## Computed volume per atom, shear modulus and elastic constant C33 of selected crystals of two elements

The table lists the volume per atom, shear modulus and elastic constant C33 of 9 crystals of two elements, calculated with SevenNet-0 in SevenNet 0.13.0.

```
crystal	structure	volume per atom (Å³)	shear modulus (GPa)	C33 (GPa)
Ta5C6	P6_3/mcm	12.053	108.2	370
TaPt4	I4/m	16.000	40.6	262
Th2Al	I4/mcm	28.212	16.2	93
Ir3Ge	I4/mcm	14.501	50.7	355
V2Co	I4/mcm	12.698	43.8	305
Ni5Cu3	R-3m	11.055	63.0	317
FePd	NiAs type	13.982	47.3	403
NbN	I4_1md	11.076	144.2	471
Ta2Co	I4/mcm	15.613	38.5	309
```

NbN has the highest shear modulus in the table (144.2 GPa), and Th2Al has the lowest shear modulus (16.2 GPa). The data show a general trend of volume per atom falling with increasing shear modulus. For Ir3Ge and V2Co the trend does not hold: Ir3Ge has the higher shear modulus (50.7 GPa, 43.8 GPa for V2Co), and its volume per atom of 14.501 Å³ is larger than the 12.698 Å³ of V2Co.